Using the unnamed code with r2SCAN, the minimum direct gap and density were computed for 19 crystals that contain gallium. The table below summarises the results.

| crystal | minimum direct gap (eV) | density (g/cm³) |
|---|---|---|
| GaIn5N6 (P3m1) | 0.2 | 6.763 |
| Al2GaInSb4 (P3m1) | 0.3 | 4.909 |
| AlGaIn2Sb3As (Cm) | 0.4 | 5.245 |
| Ga3SbAs2 (I-4m2) | 0.5 | 5.386 |
| AlGa2SbAs2 (Pm) | 0.6 | 4.894 |
| Sc2GaN3 (P4/mmm) | 0.6 | 5.158 |
| YAlGa6N8 (C2/m) | 0.7 | 6.694 |
| AlGa2Sb3 (I-4m2) | 0.8 | 5.065 |
| AlGaInAs3 (Cm) | 1.0 | 4.919 |
| Ga6As5P (Cm) | 1.2 | 5.111 |
| AlGa2As3 (P3m1) | 1.2 | 4.749 |
| AlGaCu2S4 (I-4) | 1.7 | 3.956 |
| Al2Ga4As3P3 (P1) | 1.8 | 4.178 |
| Al6GaP7 (R3m) | 2.6 | 2.592 |
| Ga2O3 (R3m) | 2.7 | 6.109 |
| YAlGa4N6 (Cm) | 2.7 | 5.454 |
| LuGaIn2O6 (R3) | 2.9 | 7.836 |
| ScAlGa2O6 (P1) | 4.0 | 4.734 |
| ScGaO3 (R-3) | 5.0 | 5.080 |

Across these crystals, the minimum direct gap varied without any evident pattern with respect to the density.